For 6 crystals of two elements, the band gaps were calculated with AM05. The calculations were done in VASP. The table shows the results. The structures used here come from an earlier relaxation with HSE06. Unlike the other values, the mean atomic mass is not a result of the calculations. It is taken from the formula.

```
crystal  structure  band gap (eV)  mean atomic mass (u)
SiO2        C222_1           5.81                    20
SiS2        C222_1           2.67                    31
Ge3N4       P6_3/m           2.35                    39
Ta2O5         C2/c           3.14                    63
SiSe2       C222_1           1.96                    62
ZnTe      wurtzite           1.16                    96
```

Crystals with a higher mean atomic mass tend to have a smaller band gap. This is a general trend and not a strict rule. The trend does not hold for Ta2O5 and Ge3N4. Ta2O5 has a mean atomic mass of 63 u, while Ge3N4 has 39 u. However, Ta2O5 has a band gap of 3.14 eV, which is larger than the 2.35 eV of Ge3N4. In the series SiO2 5.81 eV, SiS2 2.67 eV, SiSe2 1.96 eV, one element is replaced by the next one down its group. Each step decreases the band gap.